Calculated defect formation energy and maximum gap near the Fermi level (method PBE, code CP2K) are tabulated for 12 oxygen interstitials.

```
crystal	crystal structure	defect	defect formation energy (eV)	max. gap near the Fermi level (eV)
Ba2HfTiO6	Amm2	O interstitial, cell of 31 atoms	1.2	2.4
ZrTi3O8	Cm	O interstitial, cell of 49 atoms	1.1	2.3
Si	diamond	O interstitial, cell of 55 atoms	-2.3	0.8
HfO2	Pbca	O interstitial, cell of 25 atoms	1.4	3.9
TiSiC2	P3m1	O interstitial, cell of 37 atoms	-1.2	1.0
LiTiFeO4	Imm2	O interstitial, cell of 29 atoms	2.1	1.0
MgZnO2	R-3m	O interstitial, −1.6% biaxial strain in the (0001) plane, cell of 29 atoms	2.6	2.6
ZnCdTe2	P3m1	O interstitial, cell of 37 atoms	-0.2	0.6
Si2GeO6	C2	O interstitial, cell of 37 atoms	1.9	3.8
MgO	R-3m	O interstitial, −2.4% biaxial strain in the (111) plane, cell of 33 atoms	8.1	4.5
SnSiO4	P2_1	O interstitial, cell of 25 atoms	1.4	1.6
Si7Ge	P-4m2	O interstitial, −3% biaxial strain in the (001) plane, cell of 33 atoms	-2.2	0.6
```

Crystals with a higher defect formation energy tend to have a larger maximum gap near the Fermi level as well. Compare the O interstitial in LiTiFeO4 and the O interstitial in Ba2HfTiO6: defect formation energy 2.1 eV and 1.2 eV, maximum gap near the Fermi level 1.0 eV and 2.4 eV. Despite the higher defect formation energy, the O interstitial in LiTiFeO4 has the smaller maximum gap near the Fermi level. The mean defect formation energy is 2.5 eV for the 8 crystals that contain oxygen and -1.5 eV for all others.

The energies refer to neutral defects and to atoms taken from or given to the pure elements.